For this part of the report we calculated the densities of states near the Fermi level of 11 crystals that contain carbon using PBEsol in GPAW 26.7.0, and the results are collected in the table. The geometries were relaxed first, using LDA, and then kept fixed for these calculations. The mean atomic mass column is simply worked out from each formula.

```
crystal    structure  DOS within 0.2 eV of the Fermi level (states/eV per atom)  mean atomic mass (u)
Ti3NbC4        P-43m                                                       0.40                    36
Sn3C           P-3m1                                                       0.39                    92
HfSiSnC         P3m1                                                       0.38                    84
TaC      zinc blende                                                       0.36                    96
Ti2CN           R-3m                                                       0.32                    30
Hf2CN          P-3m1                                                       0.29                    96
Ge3C           P-3m1                                                       0.29                    57
Si3C           P-3m1                                                       0.27                    24
Zn3TeC          Pmmm                                                       0.22                    67
SnGeSiC         P3m1                                                       0.21                    58
Zn3SeC          Pmmm                                                       0.15                    57
```

Of all the crystals in the table, Ti3NbC4 has the highest density of states near the Fermi level (0.40 states/eV per atom) and Zn3SeC the lowest (0.15 states/eV per atom). The density of states near the Fermi level and the mean atomic mass do not seem to be connected in any clear way here. In Si3C 0.27 states/eV per atom, Ge3C 0.29 states/eV per atom, Sn3C 0.39 states/eV per atom, only one element is replaced, each time by the one below it in the same group, and the density of states near the Fermi level keeps rising.